Sheets that contain chlorine: net spin moment per atom and band gap

The net spin moment per atom and band gap given here for 6 sheets that contain chlorine are computed values. They come from PBEsol calculations carried out with GPAW 26.7.0. The geometries used here come from an earlier relaxation with rev-vdW-DF2.

| crystal | form | net moment per atom (μB) | band gap (eV) |
|---|---|---|---|
| FeCl2 | single layer | 1.333 | 0.00 |
| Fe2AsCl | single layer | 1.183 | 0.00 |
| MoCl3 | single layer | 0.249 | 0.37 |
| ScFeCl6 | 2 layers | 0.625 | 0.71 |
| MnGeCl6 | 2 layers | 0.625 | 0.72 |
| MnCl2 | 3 layers | 1.667 | 1.82 |

Within this set, the net spin moment per atom does not follow the band gap in any evident way. The mean band gap is 0.24 eV for the 3 crystals that contain iron. It is 0.97 eV for all other crystals listed.